### Crystals that contain caesium, calculated mean nearest-neighbour distance and density

Calculations with PET-OMat-S in UPET 0.3.1 gave the mean nearest-neighbour distance and density of 13 crystals that contain caesium, which are listed here. No calculation is involved in the mean atomic mass, which is determined by the formula.

```
crystal                    mean nearest-neighbour distance (Å)  mean atomic mass (u)  density (g/cm³)
CsB2C6 (Amm2)                                            1.654                 25.18             2.64
CsMgCl3 (P6_3/mmc)                                       2.764                 52.71             2.90
CsKLiLaCl6 (F-43m)                                       2.860                 53.06             2.84
Cs3NaH4 (Pmmm)                                           2.919                 53.22             3.08
CsCuCl3 (P6_3/mmc)                                       2.700                 60.56             3.60
Cs3CuF5 (P4/mbm)                                         2.405                 61.92             4.34
Cs3NbAl2C3 (P-62m)                                       2.546                 64.63             4.72
CsSn2Cl5 (I4/mcm)                                        2.786                 68.45             3.44
Cs2CdCl4 (I4/mmm)                                        2.898                 74.29             3.48
CsPbF3 (cubic perovskite)                                2.653                 79.42             5.60
CsCl (CsCl type)                                         3.645                 84.18             3.75
Cs2S (antifluorite)                                      3.564                 99.29             3.55
Cs2AgSbI6 (P4/mmm)                                       3.225                125.69             4.59
```

The density and the mean atomic mass generally rise together across the table. The tendency does not hold for Cs3NbAl2C3 and Cs2S. The density of Cs3NbAl2C3 is higher, 4.72 g/cm³ against 3.55 g/cm³, but its mean atomic mass, 64.63 u, is lower than that of Cs2S, 99.29 u. The lower density of Cs2S compared with Cs3NbAl2C3, despite its heavier atoms, follows from the larger volume per atom: 46.47 Å³ for Cs2S and 22.74 Å³ for Cs3NbAl2C3. One more deviation occurs between CsCuCl3 and CsSn2Cl5. Despite the higher density of CsCuCl3 (3.60 g/cm³, compared with 3.44 g/cm³ for CsSn2Cl5), its mean atomic mass is lower: 60.56 u against 68.45 u. For CsSn2Cl5 the mean atomic mass is the higher, yet the density is the lower. This is explained by the volume per atom: 33.04 Å³ for CsSn2Cl5, compared with 27.95 Å³ for CsCuCl3. At 5.60 g/cm³, the density of CsPbF3 is the highest in the set. That of CsB2C6, 2.64 g/cm³, is the lowest.